We report the surface energy and mean nearest-neighbour distance of 11 films that contain indium. All values were obtained from PET-OMAD-S calculations performed with UPET 0.3.1.

| crystal | crystal structure | film | surface energy (J/m²) | mean nearest-neighbour distance (Å) |
|---|---|---|---|---|
| InN(001) | rock salt | 9.4 Å | 0.841 | 2.31 |
| InTlS2(100) | I4/mcm | 7.7 Å | 0.175 | 2.66 |
| InAuTe2(11-20) | R3m | 4.6 Å | 0.147 | 2.69 |
| Ga4InSb2As3(010) | Cm | 6.3 Å | 0.549 | 2.50 |
| AlInP2(11-20) | P3m1 | 4.0 Å | 0.666 | 2.36 |
| Ga2InBiAs2(11-20) | P3m1 | 4.3 Å | 0.340 | 2.51 |
| AlInO3(10-10) | P6_3/mmc | 11.3 Å | 1.104 | 1.91 |
| RbInTe2(101) | I4/mcm | 11.3 Å | 0.310 | 2.96 |
| ScInN2(010) | Cmmm | 18.3 Å | 1.082 | 2.22 |
| AlGaInAs3(100) | Imm2 | 8.2 Å | 0.626 | 2.48 |
| In2SbAs(110) | I-42d | 11.2 Å | 0.464 | 2.68 |

In general, the mean nearest-neighbour distance is smaller where the surface energy is higher, although the relation is not strict. A counterexample is given by RbInTe2(101) and InTlS2(100). With a surface energy of 0.310 J/m², RbInTe2(101) exceeds InTlS2(100) (0.175 J/m²) in this respect, but its mean nearest-neighbour distance, 2.96 Å, is larger than the 2.66 Å found for InTlS2(100). The mean surface energy is 0.799 J/m² for the 3 crystals that contain aluminium and 0.488 J/m² for all others.